Calculated band gaps of crystals of space group R3m

I ran r2SCAN+D4 calculations in VASP 6.6.1 for 13 crystals of space group R3m, and the table below gives the band gaps that came out of them. The geometries come from an earlier relaxation with PBEsol, not from these calculations. The column with the mean atomic mass needs no calculation, as it is fixed by the formula.

| crystal | band gap (eV) | mean atomic mass (u) |
|---|---|---|
| AlInSbAs | 0.00 | 84.62 |
| Hg5SeS4 | 0.00 | 121.02 |
| Ag3Au3Sb2 | 0.00 | 144.75 |
| GaInSb2 | 0.00 | 107.02 |
| AlGa4Sb5 | 0.59 | 91.47 |
| Al2SbP | 0.62 | 51.67 |
| GaAlAs2 | 1.47 | 61.64 |
| AlInCdO4 | 1.53 | 45.46 |
| LiSbSeO | 1.56 | 55.92 |
| Al2GaInP4 | 1.58 | 45.30 |
| NaBiSeS | 1.69 | 85.75 |
| Zn5SeS4 | 2.24 | 53.41 |
| Mg3Al2O6 | 4.41 | 20.26 |

The band gap and the mean atomic mass broadly run against each other here, so that a larger band gap usually comes with a lower mean atomic mass. NaBiSeS and Al2SbP go against the trend. With a band gap of 1.69 eV, NaBiSeS lies above Al2SbP at 0.62 eV, while its mean atomic mass is higher, at 85.75 u against 51.67 u. If you separate out the 3 crystals that contain oxygen, their mean band gap is 2.50 eV, against 0.82 eV for the remaining ones.